Fermi velocity, degree of spin polarisation near the Fermi level and net spin moment per atom of crystals that contain vanadium

With PBEsol in Quantum ESPRESSO, the Fermi velocity, degree of spin polarisation near the Fermi level and net spin moment per atom were calculated for 16 crystals that contain vanadium. The table collects the results. Mean atomic masses are derived from the formulas and do not come from the calculations.

```
crystal           mean atomic mass (u)  mean Fermi velocity (×10⁵ m/s)  degree of spin polarisation (%)  net moment per atom (μB)
KVSe2 (R3m)                      62.00                             0.9                           100.00                       0.5
VCo2Sn (Heusler)                 71.88                             1.5                            43.68                       0.7
VFe2Si (Heusler)                 47.68                             1.6                            78.16                       0.2
VAlFeCo (F-43m)                  48.18                             1.7                            76.01                       0.2
VCl2 (fluorite)                  40.61                             2.1                           100.00                       1.0
VMnSb2 (P-3m1)                   87.35                             2.2                            29.54                       1.1
V2FeRu (P4/mmm)                  64.70                             2.2                            43.30                       0.3
VRh2Sn (I4/mmm)                  93.87                             2.2                            70.37                       0.3
TiVMnCo (P4mm)                   53.17                             2.3                            37.16                       0.2
HfVGe2 (P4/mmm)                  93.67                             2.5                            37.99                       0.2
V2MnCo (P4/mmm)                  53.94                             2.6                            38.24                       0.4
VGaPt2 (Heusler)                127.71                             2.6                            48.38                       0.4
VMnB2 (Amm2)                     31.88                             2.7                            35.16                       0.3
VS (rock salt)                   41.50                             3.1                            45.53                       0.8
HfV (CsCl type)                 114.72                             3.1                            12.77                       0.9
TaVCN (P4/mmm)                   64.48                             4.8                            17.72                       0.1
```

A higher degree of spin polarisation near the Fermi level usually comes with a lower Fermi velocity in this table, with some exceptions. Against this tendency, VS has a higher degree of spin polarisation near the Fermi level than VMnSb2 (45.53 % against 29.54 %) but a higher Fermi velocity (3.1 ×10⁵ m/s against 2.2 ×10⁵ m/s). Of all entries, TaVCN has the highest Fermi velocity (4.8 ×10⁵ m/s) and KVSe2 the lowest (0.9 ×10⁵ m/s).